**Net spin moment per atom and mean nearest-neighbour distance in crystals that contain tellurium**

This table covers 9 crystals that contain tellurium. It gives their net spin moment per atom and mean nearest-neighbour distance, calculated with LDA. The program was CP2K.

```
crystal	net moment per atom (μB)	mean nearest-neighbour distance (Å)
MnSbTe3 (C2/m)	0.000	2.7048
VMoTe2Se2 (P3m1)	0.121	2.5535
Mn2TeSe (P4mm)	0.758	2.3935
CrSiTe3 (R-3)	0.600	2.5066
CdCoTe2 (R3m)	0.481	2.5508
FeTe2 (P6_3/mmc)	0.651	2.5940
FeTe (P4/nmm)	1.147	2.5426
TiMoTe2S2 (P-6m2)	0.000	2.5780
Mn3TlTe3 (P6_3/m)	0.442	2.6198
```

The mean nearest-neighbour distance and the net spin moment per atom tend to move in opposite directions. A larger mean nearest-neighbour distance usually comes with a smaller net spin moment per atom. An exception: FeTe2 has a larger mean nearest-neighbour distance than VMoTe2Se2 (2.5940 Å against 2.5535 Å). Its net spin moment per atom is larger all the same (0.651 μB against 0.121 μB). Of all entries, MnSbTe3 has the largest mean nearest-neighbour distance: 2.7048 Å. At the other end is Mn2TeSe, with 2.3935 Å. The mean nearest-neighbour distance is almost equal for VMoTe2Se2 (2.5535 Å) and FeTe (2.5426 Å). The net spin moment per atom is not: 0.121 μB against 1.147 μB.